Listed below are the transverse speed of sound, formation energy and longitudinal speed of sound of 10 crystals that contain zirconium. The values were calculated with UPET at the PET-OMAD-S level.

| crystal | structure | transverse speed of sound (km/s) | formation energy (eV/atom) | longitudinal speed of sound (km/s) |
|---|---|---|---|---|
| ZrHf5N6 | C2/m | 3.44 | -1.95 | 6.0 |
| ZrTi4N5 | I4/m | 4.95 | -1.93 | 8.6 |
| Zr2Hf2CN3 | C2/m | 3.79 | -1.76 | 6.5 |
| Zr2HfC2N | P3m1 | 4.20 | -1.35 | 7.0 |
| Na2ZrWS4 | P-6m2 | 2.64 | -1.11 | 4.7 |
| Zr2HfB6 | R-3m | 5.11 | -1.07 | 8.0 |
| ZrSi | Pnma | 3.97 | -1.03 | 6.6 |
| ZrHf2C3 | P-3m1 | 3.78 | -0.98 | 6.3 |
| LiZr4CuSb6 | I-42m | 2.38 | -0.56 | 4.4 |
| ZrHf | R-3m | 1.39 | 0.05 | 3.4 |

A broad positive correlation between transverse speed of sound and longitudinal speed of sound is observed, with a higher transverse speed of sound mostly going together with a higher longitudinal speed of sound. An exception is provided by Zr2HfB6 and ZrTi4N5: Zr2HfB6 has the higher transverse speed of sound (5.11 km/s against 4.95 km/s), yet its longitudinal speed of sound is lower (8.0 km/s against 8.6 km/s). The upper end of the longitudinal speed of sound range is occupied by ZrTi4N5 (8.6 km/s) and the lower end by ZrHf (3.4 km/s).